The table lists the distance to the site's neighbours, change in volume per atom and maximum gap near the Fermi level of 10 yttrium-doped crystals, all calculated with r2SCAN in VASP.

| crystal | crystal structure | defect | mean distance to neighbours (Å) | change in volume (%) | max. gap near the Fermi level (eV) |
|---|---|---|---|---|---|
| BaF2 | fluorite | Y-doped, cell of 24 atoms | 2.32 | -3.912 | 6.628 |
| LaNbO4 | C2/c | Y-doped, cell of 24 atoms | 2.40 | -3.014 | 4.188 |
| La2Ti2SiO9 | C2/m | Y-doped, cell of 28 atoms | 2.42 | -2.194 | 3.120 |
| KLaO2 | R-3m | Y-doped, cell of 28 atoms | 2.33 | -1.959 | 4.261 |
| InSb | zinc blende | Y-doped, cell of 32 atoms | 2.98 | 1.155 | 0.294 |
| Cu2ZnSnS4 | I-42m | Y-doped, cell of 32 atoms | 2.58 | 1.264 | 0.530 |
| InP | zinc blende | Y-doped, cell of 32 atoms | 2.69 | 1.365 | 1.224 |
| ZrO2 | Pca2_1 | Y-doped, cell of 24 atoms | 2.31 | 2.571 | 3.877 |
| MgO | rock salt | Y-doped, cell of 54 atoms | 2.21 | 4.322 | 5.370 |
| Al2SiO5 | Pnma | Y-doped, cell of 32 atoms | 2.18 | 6.700 | 5.579 |

The table shows a tendency for the distance to the site's neighbours to drop as the maximum gap near the Fermi level rises. An exception appears between Y-doped BaF2 (maximum gap near the Fermi level 6.628 eV, distance to the site's neighbours 2.32 Å) and Y-doped MgO (maximum gap near the Fermi level 5.370 eV, distance to the site's neighbours 2.21 Å). The maximum gap near the Fermi level is larger for Y-doped BaF2, but its distance to the site's neighbours is larger. Averaged over the 6 crystals that contain oxygen, the distance to the site's neighbours is 2.31 Å. The remaining crystals average 2.64 Å.